This entry gives volume per atom and formation energy for 15 crystals that contain palladium. The values come from rev-vdW-DF2 calculations in VASP.

| crystal | volume per atom (Å³) | formation energy (eV/atom) |
|---|---|---|
| PdH12N6O4 (C2/m) | 8.7 | -0.356 |
| PdGeO3 (C2/m) | 12.5 | -1.171 |
| PdP6H12O4 (C2/m) | 13.1 | -0.444 |
| PdSeO3 (P2_1/m) | 15.1 | -0.717 |
| TaNb2PdSi4 (Pm) | 15.4 | -0.362 |
| PdSe2 (CdI2 type) | 19.9 | -0.302 |
| PdPtSe2S2 (P-1) | 21.1 | -0.301 |
| PdPtSe4 (P2_1/c) | 22.3 | -0.240 |
| PdSnSe4 (P2/m) | 22.5 | -0.326 |
| Pd2Pt2TeSe6S (P1) | 22.6 | -0.244 |
| PdPtTeSe3 (Pc) | 22.7 | -0.228 |
| PdPtTeSe3 (P2_1) | 22.8 | -0.230 |
| PdBr2 (R-3m) | 23.8 | -0.385 |
| PdReTe4 (P-3m1) | 25.3 | 0.039 |
| PdGeTe3 (C2/m) | 29.9 | -0.102 |

For formation energy, the top value is 0.039 eV/atom, for PdReTe4. The bottom value is -1.171 eV/atom, for PdGeO3. A larger volume per atom mostly goes with a higher formation energy in this table.

An example that breaks the trend is PdBr2, whose volume per atom of 23.8 Å³ is larger than the 21.1 Å³ of PdPtSe2S2, but whose formation energy of -0.385 eV/atom is lower than the -0.301 eV/atom of PdPtSe2S2. The 4 crystals that contain oxygen have a mean formation energy of -0.672 eV/atom. The others have a mean formation energy of -0.244 eV/atom.